The table below lists the Fermi velocity, maximum zone-centre phonon frequency without LO shift, lattice parameter a and Poisson's ratio of 8 crystals with the rock-salt structure, all calculated with PBEsol in VASP 6.6.1.

| crystal | mean Fermi velocity (×10⁵ m/s) | max. phonon at Γ, no LO shift (cm⁻¹) | a (Å) | Poisson's ratio |
|---|---|---|---|---|
| NiS | 6.97 | 252.04 | 4.655 | 0.34 |
| LaO | 7.19 | 346.80 | 5.092 | 0.29 |
| PdTe | 9.52 | 145.66 | 5.506 | 0.41 |
| SmS | 0.53 | 238.84 | 5.688 | 0.22 |
| GdS | 4.65 | 282.33 | 5.523 | 0.26 |
| ScC | 5.82 | 432.67 | 4.638 | 0.29 |
| VC | 4.75 | 571.05 | 4.119 | 0.21 |
| ThC | 4.37 | 221.60 | 5.299 | 0.27 |

As a loose trend, the Poisson's ratio is higher in those crystals whose Fermi velocity is higher. One pair that breaks the pattern is VC and ThC. Although VC has a higher Fermi velocity (4.75 ×10⁵ m/s, compared with 4.37 ×10⁵ m/s for ThC), its Poisson's ratio is lower (0.21, compared with 0.27). Of all the crystals here, PdTe has the highest Poisson's ratio, at 0.41, and VC the lowest Poisson's ratio, at 0.21.